# Table of effective hole mass and formation energy for crystals that contain magnesium

This table gives the effective hole mass and formation energy of 15 crystals that contain magnesium as calculated with r2SCAN in the unnamed plane-wave code.

| crystal | hole mass (mₑ) | formation energy (eV/atom) |
|---|---|---|
| Mg2ZnHgTe3S (Cm) | 0.4 | -0.7951 |
| Mg6TeSe5 (P3m1) | 0.5 | -1.3894 |
| MgCd4Te4Se (R3m) | 0.3 | -0.6933 |
| MgZrAl2O6 (R32) | 0.9 | -3.2434 |
| La2MgHfO6 (R-3) | 1.1 | -3.6173 |
| MgZn4S5 (Imm2) | 0.5 | -1.1237 |
| MgZn2Se3 (Pmm2) | 0.4 | -1.0407 |
| Sr2CaMgF8 (I4/mmm) | 2.3 | -4.0332 |
| MgHgS2 (P3m1) | 0.4 | -0.9375 |
| NaMgGaO3 (C2/c) | 2.4 | -2.0886 |
| Mg5HgSe2S4 (Cm) | 0.6 | -1.3722 |
| MgZn3Se4 (Cc) | 0.4 | -0.9884 |
| MgZn5Te3S3 (P31m) | 0.4 | -0.7581 |
| Mg2CdHgTe4 (P3m1) | 0.2 | -0.7141 |
| MgCdSn2P4 (I-4) | 0.3 | -0.2984 |

Crystals with a higher formation energy tend to have a smaller effective hole mass. Compare NaMgGaO3 with La2MgHfO6: although NaMgGaO3 has the higher formation energy, -2.0886 eV/atom as opposed to -3.6173 eV/atom, its effective hole mass (2.4 mₑ) is larger than that of La2MgHfO6 (1.1 mₑ). In the formation energy column, the top value is found for MgCdSn2P4 and the bottom value for Sr2CaMgF8, -0.2984 eV/atom and -4.0332 eV/atom respectively. Splitting the table into the 3 crystals that contain oxygen and the rest gives mean formation energy values of -2.9831 eV/atom and -1.1787 eV/atom.